## A computational survey of minimum direct gap and mean nearest-neighbour distance in crystals that contain silver

Using VASP at the OFR2 level, we have calculated the minimum direct gap and mean nearest-neighbour distance of 10 crystals that contain silver. The results are collected in the table below.

| crystal | structure | minimum direct gap (eV) | mean nearest-neighbour distance (Å) |
|---|---|---|---|
| AlAgO2 | P6_3/mmc | 2.69 | 1.9628 |
| AlAgS2 | I-42d | 2.07 | 2.3249 |
| AlAgS2 | P3m1 | 2.07 | 2.4013 |
| ScAgS2 | P3m1 | 2.05 | 2.4947 |
| AlGaAg2S4 | I-4 | 1.61 | 2.3285 |
| AgGaS2 | P3m1 | 1.27 | 2.4306 |
| AlAgSe2 | P6_3/mmc | 1.26 | 2.4748 |
| AlCd2AgSe4 | I-42m | 0.98 | 2.4844 |
| GaCd2AgSe4 | I-42m | 0.59 | 2.4947 |
| InCd2AgSe4 | I-42m | 0.37 | 2.6103 |

Of the crystals considered, InCd2AgSe4 has the largest mean nearest-neighbour distance, at 2.6103 Å, whereas AlAgO2 has the smallest, at 1.9628 Å. In broad terms, the minimum direct gap tends to be smaller where the mean nearest-neighbour distance is larger. Comparing ScAgS2 with AlAgSe2 illustrates a departure from the trend. With a mean nearest-neighbour distance of 2.4947 Å against 2.4748 Å, ScAgS2 might be expected to follow the pattern, yet its minimum direct gap of 2.05 eV is larger than the 1.26 eV found for AlAgSe2. The mean nearest-neighbour distance grows consistently through AlCd2AgSe4 2.4844 Å, GaCd2AgSe4 2.4947 Å, InCd2AgSe4 2.6103 Å, a sequence in which only one element changes, down a single group. Despite an almost identical mean nearest-neighbour distance, at 2.4947 Å for ScAgS2 and 2.4844 Å for AlCd2AgSe4, the two crystals differ markedly in minimum direct gap: 2.05 eV against 0.98 eV.